The values in the table were not taken from experiment but calculated with PBEsol in VASP 6.6.1: they gave the formation energy and density of 14 crystals that contain phosphorus. The mean atomic mass in the table was not a result of the calculations but followed directly from the formula.

\begin{tabular}{lrrrr}
\hline
crystal & structure & formation energy (eV/atom) & density (g/cm³) & mean atomic mass (u) \\
\hline
W3PN2 & P-62c & -0.09 & 14.5 & 101.8 \\
RuMoP & P-62m & -0.30 & 9.4 & 76.0 \\
TaNb2P3 & I4/mmm & -0.62 & 8.0 & 76.6 \\
BaAg4SbP & R3m & -0.30 & 7.8 & 103.1 \\
GdP & rock salt & -1.64 & 6.9 & 94.1 \\
Ba2Ag2SbP & P-6m2 & -0.73 & 6.3 & 107.2 \\
In8As5P3 & P2 & -0.20 & 5.3 & 86.6 \\
Ga3In3As4P2 & Cm & -0.24 & 5.2 & 76.3 \\
NbPF & Cmmm & -1.16 & 5.0 & 47.6 \\
GaIn5P6 & P-4m2 & -0.22 & 4.7 & 69.1 \\
Ge4P7N & R3 & 0.09 & 4.4 & 43.4 \\
InSnPS6 & R3 & -0.27 & 4.2 & 50.8 \\
Al2GaIn2P5 & Imm2 & -0.38 & 3.8 & 50.8 \\
AlGaB2P4 & P3m1 & -0.17 & 3.2 & 30.3 \\
\hline
\end{tabular}

In this set, the density ranged from 3.2 g/cm³ for AlGaB2P4 to 14.5 g/cm³ for W3PN2. The table showed a tendency for the density to be higher in crystals whose mean atomic mass was higher. One exception was Ba2Ag2SbP. Its mean atomic mass of 107.2 u was higher than the 76.0 u of RuMoP, but its density of 6.3 g/cm³ was lower than the 9.4 g/cm³ of RuMoP. For Ba2Ag2SbP the mean atomic mass was higher than for RuMoP, but the density was lower. The volume per atom explained this: 28.07 Å³ for Ba2Ag2SbP, 13.43 Å³ for RuMoP. With density equal to mean atomic mass over volume per atom, the larger volume gave Ba2Ag2SbP the lower value. Averaged over the 4 crystals that contain gallium, the density was 4.2 g/cm³. The remaining crystals averaged 7.2 g/cm³. A useful comparison was that of W3PN2 with BaAg4SbP. Their mean atomic masses of 101.8 u and 103.1 u were almost equal, while their densities of 14.5 g/cm³ and 7.8 g/cm³ were not.